**Crystals of three elements: Poisson's ratio, band gap, longitudinal speed of sound and Debye temperature**

This table gives Poisson's ratio, band gap, longitudinal speed of sound and Debye temperature for 10 crystals of three elements. They were computed in VASP 6.6.1 at the MS2 level.

| crystal | structure | Poisson's ratio | band gap (eV) | longitudinal speed of sound (km/s) | elastic Debye temperature (K) |
|---|---|---|---|---|---|
| Sc3InN4 | Pm-3m | 0.21 | 0.7 | 8.643 | 755 |
| ScInN2 | P4/mmm | 0.24 | 0.6 | 7.471 | 631 |
| Ca3GeAs | Pm-3m | 0.24 | 0.0 | 4.810 | 291 |
| ScIn3N4 | Pm-3m | 0.25 | 0.2 | 6.627 | 544 |
| CsGeCl3 | cubic perovskite | 0.28 | 1.0 | 3.385 | 200 |
| ZrPdSn | half-Heusler | 0.29 | 0.5 | 5.109 | 332 |
| ZrPtSn | half-Heusler | 0.29 | 1.0 | 4.840 | 314 |
| CsCdCl3 | cubic perovskite | 0.30 | 2.2 | 3.737 | 217 |
| CsSnCl3 | cubic perovskite | 0.31 | 0.8 | 3.302 | 177 |
| CsPbCl3 | cubic perovskite | 0.32 | 2.2 | 3.077 | 160 |

Sc3InN4 has the highest Debye temperature, 755 K, while CsPbCl3 has the lowest, 160 K. Ranking the crystals by Debye temperature gives the same sequence as ranking them by longitudinal speed of sound, with no exception. Splitting the table gives a mean Debye temperature of 643 K for the 3 crystals that contain indium and 242 K for all others.